All density, Young's modulus and Debye temperature values for the 10 crystals that contain cadmium below were calculated in UPET at the PET-OMat-S level.

```
crystal      structure  density (g/cm³)  Young's modulus (GPa)  elastic Debye temperature (K)
Cd4TeSeS2         Amm2              5.1                   39.0                          182.8
CdAgAsS3            Cc              4.6                   35.1                          199.8
MnCd4Te4Se         R3m              5.3                   35.9                          163.6
YMgCdAu          F-43m              8.0                   54.0                          188.1
Al9CdFeMo        P-6m2              4.2                   46.6                          264.7
MgCdHgSe3         P3m1              5.4                   40.1                          179.6
Mg2Cd2Te3Se       Pmmm              5.7                   67.8                          239.7
ScCd         CsCl type              5.9                   83.7                          277.8
CdCuO2           P-4m2              7.0                   82.5                          301.4
MnZnCd2O4         P3m1              5.6                   68.6                          285.6
```

In general, a higher Young's modulus goes along with a higher density in this set. This is not without exceptions. Al9CdFeMo, whose Young's modulus of 46.6 GPa is higher than that of MnCd4Te4Se (35.9 GPa), has a density of 4.2 g/cm³, which is lower than the 5.3 g/cm³ of MnCd4Te4Se.